This table holds calculated elastic constant C11 and volume per atom for 7 crystals of space group R3m. The method is LDA, the program VASP 6.6.1.

\begin{tabular}{lrr}
\hline
crystal & C11 (GPa) & volume per atom (Å³) \\
\hline
RbKIBr & 27.1 & 38.401 \\
ZnCdTe2 & 78.0 & 30.137 \\
MgCdSeS & 88.6 & 24.617 \\
BiSb & 97.8 & 31.630 \\
GeSe & 128.3 & 21.399 \\
Al5AsP4 & 156.8 & 20.600 \\
KNbO3 & 279.2 & 12.759 \\
\hline
\end{tabular}

As a rule, where the volume per atom is larger, the elastic constant C11 is lower. Against this tendency, BiSb has a larger volume per atom than ZnCdTe2 (31.630 Å³ against 30.137 Å³) and yet a higher elastic constant C11 (97.8 GPa against 78.0 GPa). At 38.401 Å³, the volume per atom of RbKIBr is the largest in the table. At 12.759 Å³, that of KNbO3 is the smallest. Densities from LDA are usually slightly too high, because its volumes are slightly too small.